## Table of density of states near the Fermi level and maximum atomic spin moment for crystals that contain cobalt

For 8 crystals that contain cobalt, I calculated the density of states near the Fermi level and maximum atomic spin moment with MS2 as implemented in GPAW 26.7.0. The results are collected in the following table. The structures used here are those obtained from an earlier relaxation with PBEsol. I derived the mean atomic mass from the chemical formula, not from the calculations.

| crystal | structure | DOS within 0.2 eV of the Fermi level (states/eV per atom) | mean atomic mass (u) | max. spin moment of an atom (μB) |
|---|---|---|---|---|
| AlCo | NiAs type | 0.58 | 43 | 0.8 |
| AlCo | R-3m | 0.60 | 43 | 1.3 |
| TiCoCu2 | Pmmm | 0.65 | 58 | 1.2 |
| CoNi3 | Cu3Au type | 0.58 | 59 | 1.8 |
| MnGaCo2 | Heusler | 0.43 | 61 | 2.5 |
| GaCo2Re | Heusler | 0.40 | 93 | 1.4 |
| Co2W | P-3m1 | 0.67 | 101 | 1.5 |
| Co2Ir | CdI2 type | 1.08 | 103 | 1.9 |

MnGaCo2 has the largest maximum atomic spin moment in the table, at 2.5 μB, while the smallest maximum atomic spin moment, 0.8 μB, belongs to AlCo (NiAs type). As a rule, though with some exceptions, I find a larger maximum atomic spin moment for crystals whose mean atomic mass is higher. For GaCo2Re and CoNi3, the trend is reversed: GaCo2Re has the higher mean atomic mass of the two (93 u and 59 u), but the maximum atomic spin moment of GaCo2Re (1.4 μB) is smaller than that of CoNi3 (1.8 μB).